Sheets that contain sulfur compared by work function and density of states near the Fermi level

The table below lists the calculated work function and density of states near the Fermi level of 10 sheets that contain sulfur. All values were obtained with PBE in SIESTA. The geometries were not optimised in these calculations but taken from an earlier relaxation with PBE+D3(BJ).

```
crystal	form	work function (eV)	DOS within 0.2 eV of the Fermi level (states/eV per atom)
ZrMoS4	2 layers	6.09	0.6
NbS2	3 layers	6.07	0.9
NbMoS4	single layer	6.05	0.5
TaS2	4 layers	6.03	0.7
HfVS4	single layer	5.86	0.5
NbWS4	2 layers	5.77	0.4
VSnSeS3	2 layers	5.67	0.5
ZrHfNbS6	2 layers	5.50	0.3
HfNb3S8	single layer	5.42	0.4
TaNbSe2S2	2 layers	5.00	0.5
```

The highest density of states near the Fermi level in the table belongs to NbS2 (0.9 states/eV per atom), the lowest to ZrHfNbS6 (0.3 states/eV per atom). As a rule, though not without exceptions, the density of states near the Fermi level rises with the work function. One departure from the rule concerns NbWS4 and TaNbSe2S2. Although NbWS4 has the larger work function (5.77 eV, compared with 5.00 eV), its density of states near the Fermi level of 0.4 states/eV per atom is lower than the 0.5 states/eV per atom of TaNbSe2S2. Similar work functions of 6.09 eV and 6.07 eV conceal a clear difference in density of states near the Fermi level between ZrMoS4 and NbS2: 0.6 states/eV per atom compared with 0.9 states/eV per atom. Separating out the 3 crystals that contain hafnium gives an average density of states near the Fermi level of 0.4 states/eV per atom for this group and 0.6 states/eV per atom for all others.